This exercise uses calculated data for 9 crystals of space group P4/nmm that contain nitrogen. The table gives lattice parameter c, basal-plane phonon-limited resistivity at 300 K and mean nearest-neighbour distance, obtained with r2SCAN in the unnamed code. One column is not a calculated result. The mean atomic mass follows from the formula of each crystal.

```
crystal   c (Å)  basal-plane phonon-limited resistivity at 300 K (μΩ cm)  mean nearest-neighbour distance (Å)  mean atomic mass (u)
TiTa2N   11.326                                                     21.5                                2.220                   106
TiMo2N   10.782                                                     29.3                                2.202                    63
TiV2N    10.180                                                     36.1                                2.117                    41
ZrInN2    9.503                                                     26.7                                2.287                    59
ScTiN2    8.717                                                     45.3                                2.120                    30
Ti2CN     8.580                                                     13.5                                2.104                    30
TaNbN     8.019                                                     17.4                                2.236                    96
ZrTaN     7.779                                                     19.2                                2.149                    95
ZrVN      7.326                                                     12.4                                2.113                    52
```

- There is a general trend between the lattice parameter c and the basal-plane phonon-limited resistivity at 300 K. It is not strict, but a larger lattice parameter c mostly means a higher basal-plane phonon-limited resistivity at 300 K.
- TiTa2N and ScTiN2 run against this tendency. Although TiTa2N has the larger lattice parameter c (11.326 Å, compared with 8.717 Å for ScTiN2), its basal-plane phonon-limited resistivity at 300 K of 21.5 μΩ cm is lower than the 45.3 μΩ cm of ScTiN2.
- Look at the column for the basal-plane phonon-limited resistivity at 300 K. Its largest entry, 45.3 μΩ cm, is that of ScTiN2. Its smallest entry, 12.4 μΩ cm, is that of ZrVN.